## Computed volume per atom, formation energy and band gap of crystals of space group Pm

The table lists volume per atom, formation energy and band gap for 10 crystals of space group Pm, calculated at the PBE+D3(BJ) level with VASP. Mean atomic masses are taken from the formulas, not from the calculations.

```
crystal        mean atomic mass (u)  volume per atom (Å³)  formation energy (eV/atom)  band gap (eV)
TiRe2WTe8                    135.41                24.117                       -0.17            0.0
In2SbAsTe5Se                 114.33                28.679                       -0.18            0.0
W2Mo2Se7S                     95.37                19.508                       -0.66            0.8
VReTe2S2                      92.75                20.167                       -0.42            0.0
Ti2WMoTe3Se4S                 92.19                21.599                       -0.64            0.0
Ga2In2TeSe3                   91.70                28.209                       -0.43            0.3
TaSnSe2S2                     86.95                23.132                       -0.66            0.0
Mo4Te2Se3S3                   81.01                19.788                       -0.68            0.5
Sb8SeS11                      70.29                23.653                       -0.37            1.1
Sb2AsPO8                      39.78                14.280                       -1.61            3.0
```

Averaged over the 3 crystals that contain antimony, the band gap is 1.4 eV, compared with 0.2 eV for the rest. In general, the mean atomic mass is lower where the band gap is larger. W2Mo2Se7S and TaSnSe2S2 go against this tendency: W2Mo2Se7S has the larger band gap (0.8 eV against 0.0 eV), yet its mean atomic mass is higher (95.37 u against 86.95 u).